The table lists the volume per atom, lattice parameter c and density of 8 crystals of space group Cmmm that contain oxygen, as calculated with PBEsol+U in SIESTA 5.4.2.

```
crystal       volume per atom (Å³)  c (Å)  density (g/cm³)
Ba2SrHf3O9                  14.150   4.14             8.15
Ba2SrHfTi2O9                13.086   4.04             6.60
HfTi2Pb3O9                  12.878   4.03             8.94
Ti2SnPb3O9                  12.834   4.02             8.45
Ba2SrTi3O9                  12.544   3.97             5.74
GeSnO4                      11.101   3.11             6.37
TiGeO4                      10.197   2.94             5.01
TiSiO4                       9.229   2.82             4.20
```

The largest volume per atom in the table is found for Ba2SrHf3O9 (14.150 Å³), the smallest for TiSiO4 (9.229 Å³). Sorting by lattice parameter c reproduces the order by volume per atom exactly, with no crystal out of place. A mean volume per atom of 13.371 Å³ is found for the 3 crystals that contain hafnium, compared with 11.181 Å³ for the remainder.